**Crystals of space group Pnma that contain oxygen: calculated lattice parameter c and density**

The table below lists the lattice parameter c and density of 6 crystals of space group Pnma that contain oxygen, which I calculated with PBEsol in the unnamed code. Unlike the other columns, the mean atomic mass came from the formula alone.

```
crystal   c (Å)  mean atomic mass (u)  density (g/cm³)
WO3      5.3147                  58.0            7.174
SrSnO3   5.7064                  50.9            6.387
TeO3     5.0333                  43.9            6.093
GaHO2    4.4787                  25.7            5.230
MoO3     5.2389                  36.0            4.593
VO2      4.8027                  27.6            4.408
```

Of all the crystals in the table, SrSnO3 came out with the largest lattice parameter c, 5.7064 Å, while GaHO2 came out with the smallest lattice parameter c, 4.4787 Å. There was a general tendency for a larger lattice parameter c to go with a higher mean atomic mass. One exception was SrSnO3: its lattice parameter c was larger than that of WO3 (5.7064 Å against 5.3147 Å), yet its mean atomic mass was lower (50.9 u against 58.0 u).